We used the unnamed code with PBEsol to calculate the bulk modulus, density and formation energy of 8 crystals of four elements, and the table summarizes what came out. The mean atomic mass needs no calculation, as it follows from the formula alone.

| crystal | structure | bulk modulus (GPa) | density (g/cm³) | mean atomic mass (u) | formation energy (eV/atom) |
|---|---|---|---|---|---|
| Ba3ZrNb2O9 | P-3m1 | 178 | 6.65 | 56 | −3.0949 |
| Al3GaIn2Sb6 | P3m1 | 49 | 4.99 | 93 | −0.0788 |
| Cu2GeTeS2 | Imm2 | 75 | 5.32 | 65 | −0.2544 |
| PtIrSiGe | Pmc2_1 | 202 | 13.41 | 122 | −0.6038 |
| In8As4P3N | R3m | 64 | 5.44 | 83 | −0.0954 |
| Sr2ZnAsP | Cmc2_1 | 50 | 4.54 | 69 | −0.9708 |
| ZrHf2WN4 | P3m1 | 290 | 12.89 | 86 | −1.3889 |
| Zn3CdSO3 | Pm | 92 | 5.47 | 49 | −1.1220 |

As a rule, though not in every case, the crystals with a higher bulk modulus are those with a lower formation energy. Cu2GeTeS2 and Sr2ZnAsP run against this tendency. Although the bulk modulus of Cu2GeTeS2 is higher, 75 GPa as against 50 GPa, its formation energy (−0.2544 eV/atom) is higher than that of Sr2ZnAsP (−0.9708 eV/atom). The highest formation energy in the table belongs to Al3GaIn2Sb6, at −0.0788 eV/atom, while Ba3ZrNb2O9 has the lowest, at −3.0949 eV/atom.